For 10 crystals of two elements, the density, band gap and volume per atom given here were computed at the HSE12 level using VASP 6.6.1. The mean atomic mass requires no calculation beyond the chemical formula of each crystal.

| crystal | mean atomic mass (u) | density (g/cm³) | band gap (eV) | volume per atom (Å³) |
|---|---|---|---|---|
| AlN (rock salt) | 20.5 | 4.197 | 6.6 | 8.1 |
| ScN (rock salt) | 29.5 | 4.318 | 1.2 | 11.3 |
| TiPt (CsCl type) | 121.5 | 12.879 | 0.0 | 15.7 |
| TiSe (WC type) | 63.4 | 6.387 | 0.0 | 16.5 |
| TaPt (CsCl type) | 188.0 | 18.757 | 0.0 | 16.6 |
| HfSe (WC type) | 128.7 | 11.351 | 0.0 | 18.8 |
| AuSn (CsCl type) | 157.8 | 12.070 | 0.0 | 21.7 |
| AuSn (NiAs type) | 157.8 | 11.484 | 0.0 | 22.8 |
| InSb (wurtzite) | 118.3 | 5.658 | 0.6 | 34.7 |
| HgTe (wurtzite) | 164.1 | 7.785 | 0.3 | 35.0 |

In general, the density falls as the band gap rises, though not in every case. The trend does not hold for HgTe and TiSe. Although the band gap of HgTe is larger (0.3 eV compared with 0.0 eV), its density of 7.785 g/cm³ is higher than the 6.387 g/cm³ of TiSe.

Of all entries, TaPt shows the highest density (18.757 g/cm³). At the other end stands AlN, with 4.197 g/cm³. For the 3 entries that belong to the CsCl type, the density averages 14.569 g/cm³. The corresponding mean for the other entries is 7.311 g/cm³.